### Crystals of two elements: density, formation energy and volume per atom

Below are the density, formation energy and volume per atom of 7 crystals of two elements. They were calculated with VASP, using PBE+D3(BJ)+SOC.

| crystal | density (g/cm³) | formation energy (eV/atom) | volume per atom (Å³) |
|---|---|---|---|
| AgI (rock salt) | 7.108 | -0.3687 | 27.42 |
| HgPb (WC type) | 12.384 | -0.0103 | 27.34 |
| CdPb (WC type) | 9.929 | 0.0760 | 26.73 |
| MgPb (WC type) | 7.412 | -0.0038 | 25.93 |
| ZnPb (WC type) | 9.384 | 0.2500 | 24.12 |
| AgBr (rock salt) | 6.638 | -0.4396 | 23.49 |
| LiPb (WC type) | 7.866 | -0.2440 | 22.60 |

A higher density generally went together with a higher formation energy. HgPb and ZnPb did not follow this tendency. HgPb had the higher density of the two (12.384 g/cm³ against 9.384 g/cm³), but its formation energy of -0.0103 eV/atom was lower than the 0.2500 eV/atom of ZnPb. At 0.2500 eV/atom, ZnPb showed the highest formation energy of the table. AgBr showed the lowest formation energy, at -0.4396 eV/atom. For ZnPb 0.2500 eV/atom, CdPb 0.0760 eV/atom, HgPb -0.0103 eV/atom, in which one element moved down its group, the formation energy went down at every step.